**Calculated formation energy and mean nearest-neighbour distance for crystals of two elements**

The values in the table were obtained from optB88-vdW calculations in CP2K and cover the formation energy and mean nearest-neighbour distance of 9 crystals of two elements.

```
crystal           formation energy (eV/atom)  mean nearest-neighbour distance (Å)
TaAu2 (I4/mmm)                         -0.01                               2.8504
MgPd (CsCl type)                       -0.72                               2.7671
ScN (rock salt)                        -2.28                               2.2517
Si3Sn5 (Cm)                             0.18                               2.6682
TiZn (CsCl type)                       -0.19                               2.7247
B6As (R-3m)                            -0.17                               1.7862
AuBi (NiAs type)                        0.00                               2.9423
NaBi (P4/mmm)                          -0.32                               3.4671
PdS2 (Pbca)                            -0.40                               2.2084
```

In this table, the formation energy and the mean nearest-neighbour distance showed no clear relation.